### Computed density, formation energy and volume per atom for crystals that contain oxygen

The density, formation energy and volume per atom in this table rest on calculations with MACE-MPA-0 in MACE 0.3.16 and cover 16 crystals that contain oxygen. The mean atomic mass listed here derives from the formula and needs no calculation.

```json
[
  {"crystal": "ZnSiO3 (Pnma)", "density (g/cm³)": 5.465, "mean atomic mass (u)": 28.3, "formation energy (eV/atom)": -2.141, "volume per atom (Å³)": 8.596},
  {"crystal": "Mg2ZnCuO4 (Pm)", "density (g/cm³)": 3.942, "mean atomic mass (u)": 30.2, "formation energy (eV/atom)": -1.872, "volume per atom (Å³)": 12.717},
  {"crystal": "Al2SnO5 (Cmcm)", "density (g/cm³)": 4.648, "mean atomic mass (u)": 31.6, "formation energy (eV/atom)": -2.601, "volume per atom (Å³)": 11.284},
  {"crystal": "Ti3SnO8 (Immm)", "density (g/cm³)": 4.839, "mean atomic mass (u)": 32.5, "formation energy (eV/atom)": -2.818, "volume per atom (Å³)": 11.160},
  {"crystal": "SnSiO4 (P2_1/c)", "density (g/cm³)": 5.758, "mean atomic mass (u)": 35.1, "formation energy (eV/atom)": -2.216, "volume per atom (Å³)": 10.132},
  {"crystal": "MgZn3O4 (Pmmm)", "density (g/cm³)": 5.868, "mean atomic mass (u)": 35.6, "formation energy (eV/atom)": -1.785, "volume per atom (Å³)": 10.062},
  {"crystal": "SrAl2SnO6 (R32)", "density (g/cm³)": 5.440, "mean atomic mass (u)": 35.6, "formation energy (eV/atom)": -2.544, "volume per atom (Å³)": 10.876},
  {"crystal": "NbO2 (fluorite)", "density (g/cm³)": 6.429, "mean atomic mass (u)": 41.6, "formation energy (eV/atom)": -2.417, "volume per atom (Å³)": 10.754},
  {"crystal": "YScPdO4 (I4mm)", "density (g/cm³)": 5.704, "mean atomic mass (u)": 43.5, "formation energy (eV/atom)": -2.591, "volume per atom (Å³)": 12.654},
  {"crystal": "Sr2MgReO6 (Fm-3m)", "density (g/cm³)": 6.266, "mean atomic mass (u)": 48.2, "formation energy (eV/atom)": -2.608, "volume per atom (Å³)": 12.766},
  {"crystal": "LuY2ScO6 (P3m1)", "density (g/cm³)": 6.328, "mean atomic mass (u)": 49.4, "formation energy (eV/atom)": -3.642, "volume per atom (Å³)": 12.956},
  {"crystal": "Sr2Ga2HgO6 (R-3m)", "density (g/cm³)": 5.379, "mean atomic mass (u)": 55.6, "formation energy (eV/atom)": -1.822, "volume per atom (Å³)": 17.156},
  {"crystal": "HfCdO3 (R3c)", "density (g/cm³)": 8.637, "mean atomic mass (u)": 67.8, "formation energy (eV/atom)": -2.687, "volume per atom (Å³)": 13.032},
  {"crystal": "CuPtO2 (Pmna)", "density (g/cm³)": 10.039, "mean atomic mass (u)": 72.7, "formation energy (eV/atom)": -0.621, "volume per atom (Å³)": 12.018},
  {"crystal": "KTaBi2O6 (P4mm)", "density (g/cm³)": 7.811, "mean atomic mass (u)": 73.4, "formation energy (eV/atom)": -1.965, "volume per atom (Å³)": 15.604},
  {"crystal": "La2BiO2 (I4/mmm)", "density (g/cm³)": 7.314, "mean atomic mass (u)": 103.8, "formation energy (eV/atom)": -2.815, "volume per atom (Å³)": 23.558}
]
```

In most pairs of crystals, the one with the higher density also has the higher mean atomic mass. Compared with Sr2Ga2HgO6, MgZn3O4 has a higher density (5.868 g/cm³ against 5.379 g/cm³) and still a mean atomic mass that is lower (35.6 u against 55.6 u). The atoms of Sr2Ga2HgO6 weigh more on average than those of MgZn3O4, but they also occupy more space (17.156 Å³ against 10.062 Å³ per atom). This makes Sr2Ga2HgO6 the less dense crystal. Averaged over the 4 crystals that contain tin, the density is 5.171 g/cm³. The remaining crystals average 6.598 g/cm³. Such calculations do not reveal whether each of these crystals can be made. A few of them exist only on paper.